The table below lists density of states near the Fermi level and mean nearest-neighbour distance for 16 films with (100) faces, all calculated with PBEsol in the unnamed code.

| crystal | crystal structure | film | DOS within 0.2 eV of the Fermi level (states/eV per atom) | mean nearest-neighbour distance (Å) |
|---|---|---|---|---|
| Fe3CoNi3(100) | Imm2 | 6.2 Å | 1.17 | 2.3832 |
| CoNiSi2(100) | P2_1 | 13.2 Å | 0.34 | 2.2611 |
| TiMo(100) | Cmmm | 9.4 Å | 1.27 | 2.5854 |
| Ir2Ru3B10(100) | – | 7 Å, Ir at the surface | 0.31 | 1.8813 |
| Rh2Ru5(100) | C2/m | 4.4 Å | 1.52 | 2.4986 |
| InSb(100) | I-4m2 | 5.8 Å | 0.38 | 3.0410 |
| ZrTa4C5(100) | C2/m | 18.3 Å | 0.33 | 2.1562 |
| LaMnAs(100) | P4/nmm | 8.0 Å | 0.90 | 2.5209 |
| CoAuSi2(100) | Pmn2_1 | 3.5 Å | 0.49 | 2.2173 |
| Sc5GeTe4(100) | I4/m | 9.1 Å | 0.63 | 2.7284 |
| Rb2AgPdF6(100) | I4/mmm | 12.2 Å | 0.33 | 2.1981 |
| LaFeSi(100) | P4/nmm | 10.1 Å | 1.29 | 2.4447 |
| NiPdSiGe(100) | Pmn2_1 | 6.9 Å | 0.43 | 2.3186 |
| Ni4BiAs3(100) | Imm2 | 7.3 Å | 0.56 | 2.3363 |
| Nb7Ru(100) | I4/mmm | 4.6 Å | 1.32 | 2.6282 |
| Si2Ge4Sn3C(100) | Imm2 | 8.0 Å | 0.41 | 2.2818 |

The density of states near the Fermi level is highest for Rh2Ru5(100), at 1.52 states/eV per atom, and lowest for Ir2Ru3B10(100), at 0.31 states/eV per atom. In most cases a higher density of states near the Fermi level goes along with a larger mean nearest-neighbour distance.

The trend breaks for Fe3CoNi3(100) and InSb(100). With 1.17 states/eV per atom against 0.38 states/eV per atom, the density of states near the Fermi level of Fe3CoNi3(100) is higher, while its mean nearest-neighbour distance of 2.3832 Å is smaller than the 3.0410 Å of InSb(100). Taking the 3 crystals that contain ruthenium as one group, their mean density of states near the Fermi level is 1.05 states/eV per atom, while the rest of the table averages 0.66 states/eV per atom.